## Results for the volume per atom, density and net spin moment per atom of crystals that contain manganese

The table lists the volume per atom, density and net spin moment per atom of 9 crystals that contain manganese, calculated with PBE in Quantum ESPRESSO. The mean atomic mass was not a result of the calculations but followed from the chemical formula.

| crystal | structure | volume per atom (Å³) | mean atomic mass (u) | density (g/cm³) | net moment per atom (μB) |
|---|---|---|---|---|---|
| Sc2MnS4 | spinel | 21.28 | 39 | 3.0 | 0.714 |
| NbMnP2 | P-3m1 | 14.46 | 52 | 6.0 | 0.505 |
| MnCoSi | Pnma | 11.93 | 47 | 6.6 | 1.172 |
| La2VMnO6 | P4/mmm | 11.91 | 48 | 6.7 | 0.507 |
| MgMnZnN3 | Cc | 11.77 | 31 | 4.4 | 0.327 |
| SrMnO3 | cubic perovskite | 11.34 | 38 | 5.6 | 0.601 |
| MnCo4Ni3 | P-4m2 | 11.13 | 58 | 8.7 | 1.458 |
| MnSiN2 | Pna2_1 | 10.75 | 28 | 4.3 | 0.000 |
| MnCoO3 | R-3 | 9.60 | 32 | 5.6 | 0.000 |

The net spin moment per atom tended to rise with the mean atomic mass. Against this tendency, the mean atomic mass of NbMnP2 (52 u) exceeded that of Sc2MnS4 (39 u), while the net spin moment per atom of NbMnP2, at 0.505 μB, was smaller than that of Sc2MnS4, at 0.714 μB.